This section reports the substitution energy, distance to the site's neighbours and change in volume per atom of 7 point defects in crystals that contain oxygen. The values were computed at the r2SCAN level using the unnamed plane-wave code.

```json
[
  {"crystal": "CaAl2O4", "crystal structure": "P2_1/m", "defect": "Na-doped, cell of 28 atoms", "substitution energy (eV)": 5.13, "mean distance to neighbours (Å)": 2.479, "change in volume (%)": 0.1},
  {"crystal": "ZrO2", "crystal structure": "P4_2/nmc", "defect": "Ru-doped, cell of 48 atoms", "substitution energy (eV)": 9.00, "mean distance to neighbours (Å)": 1.965, "change in volume (%)": 0.7},
  {"crystal": "AlGaBi2O6", "crystal structure": "R3", "defect": "Mg-doped, cell of 40 atoms", "substitution energy (eV)": -1.27, "mean distance to neighbours (Å)": 2.220, "change in volume (%)": -2.5},
  {"crystal": "Y2TaNbO8", "crystal structure": "C2", "defect": "P-doped, cell of 24 atoms", "substitution energy (eV)": 7.70, "mean distance to neighbours (Å)": 2.417, "change in volume (%)": 7.1},
  {"crystal": "AlAgO2", "crystal structure": "R-3m", "defect": "S-doped, cell of 52 atoms", "substitution energy (eV)": 3.95, "mean distance to neighbours (Å)": 2.259, "change in volume (%)": 2.6},
  {"crystal": "SiGeO4", "crystal structure": "Cmmm", "defect": "Cl-doped, cell of 24 atoms", "substitution energy (eV)": 8.11, "mean distance to neighbours (Å)": 2.188, "change in volume (%)": 9.2},
  {"crystal": "Cu2GeO4", "crystal structure": "I4_1/amd", "defect": "Fe-doped, cell of 28 atoms", "substitution energy (eV)": -1.18, "mean distance to neighbours (Å)": 2.000, "change in volume (%)": -1.9}
]
```

Where the substitution energy is higher, the change in volume per atom is mostly larger too. The tendency does not hold for Ru-doped ZrO2 and P-doped Y2TaNbO8. Of the two, Ru-doped ZrO2 has the higher substitution energy, at 9.00 eV compared with 7.70 eV. Its change in volume per atom, however, is smaller: 0.7 % compared with 7.1 %. The substitution energy ranges from -1.27 eV for Mg-doped AlGaBi2O6 to 9.00 eV for Ru-doped ZrO2. The defects are neutral. Their energies refer to atoms exchanged with the pure elements.